Debye temperature and shear modulus in a set of crystals of space group P-6m2

For 11 crystals of space group P-6m2 we calculated the Debye temperature and shear modulus with MACE-MPA-0, using MACE 0.3.16, and the results are collected in the following table.

```
crystal     elastic Debye temperature (K)  shear modulus (GPa)
Th2AlAu3                           190.87                 34.2
Zn3Pt                              243.63                 35.1
InNi2Ag                            250.77                 31.0
In2Ni3Cu                           304.44                 42.9
Mn6AuIr                            333.06                 68.2
HfTaC2                             365.10                 79.0
MnFe2Co                            420.08                 67.1
NbNi6Mo                            451.48                 89.5
HfMoN2                             496.19                125.4
NiRu5                              537.42                173.0
ZrFe6Si5Ge                         561.18                101.5
```

As a rule of thumb for this table, the shear modulus is higher in crystals whose Debye temperature is higher. InNi2Ag and Th2AlAu3 go against this. Although InNi2Ag has the higher Debye temperature of the two, 250.77 K against 190.87 K, its shear modulus is lower, 31.0 GPa against 34.2 GPa. The highest shear modulus belongs to NiRu5 (173.0 GPa). The lowest shear modulus belongs to InNi2Ag (31.0 GPa).